**Phosphorus-doped crystals: distance to the site's neighbours, substitution energy, maximum gap near the Fermi level and change in volume per atom**

This covers 10 phosphorus-doped crystals. For each one the table gives distance to the site's neighbours, substitution energy, maximum gap near the Fermi level and change in volume per atom, calculated with PBEsol in the unnamed plane-wave code.

| crystal | crystal structure | defect | mean distance to neighbours (Å) | substitution energy (eV) | max. gap near the Fermi level (eV) | change in volume (%) |
|---|---|---|---|---|---|---|
| Mg2ZnCdO4 | P4/mmm | P-doped, cell of 32 atoms | 2.39 | 6.623 | 0.261 | 4.66 |
| Ga2TeSe2 | I4_1md | P-doped, cell of 30 atoms | 2.34 | 1.569 | 1.286 | -1.15 |
| SrBi2O6 | P-31m | P-doped, cell of 27 atoms | 2.16 | 1.605 | 0.417 | 5.90 |
| KCSN | Pbcm | P-doped, cell of 32 atoms | 1.60 | 1.832 | 2.659 | 4.19 |
| LaAsO4 | I4_1/a | P-doped, cell of 60 atoms | 1.56 | -3.589 | 4.083 | -0.65 |
| Al2CuAgTe4 | I-4 | P-doped, cell of 32 atoms | 2.33 | 0.629 | 1.103 | -2.26 |
| Zn2GaAgSe4 | I-42m | P-doped, cell of 32 atoms | 2.33 | 1.445 | 0.665 | -0.92 |
| SiC | wurtzite | P-doped, −0.75% biaxial strain in the (0001) plane, cell of 36 atoms | 1.82 | 2.219 | 2.016 | -0.31 |
| TiO2 | Pbcn | P-doped, cell of 24 atoms | 2.21 | 6.323 | 0.932 | 8.75 |
| BaWO4 | I4_1/a | P-doped, cell of 24 atoms | 2.27 | 6.054 | 1.921 | 4.40 |

P-doped Mg2ZnCdO4 has the smallest maximum gap near the Fermi level here, 0.261 eV. At the other end is P-doped LaAsO4, with 4.083 eV. There is a rough inverse trend. A larger distance to the site's neighbours mostly comes with a smaller maximum gap near the Fermi level. It doesn't hold for every pair. P-doped Ga2TeSe2 has a distance to the site's neighbours of 2.34 Å and P-doped SrBi2O6 one of 2.16 Å. Still, the maximum gap near the Fermi level of P-doped Ga2TeSe2 (1.286 eV) is larger than that of P-doped SrBi2O6 (0.417 eV). The defects are neutral. Their energies are for atoms exchanged with the pure elements.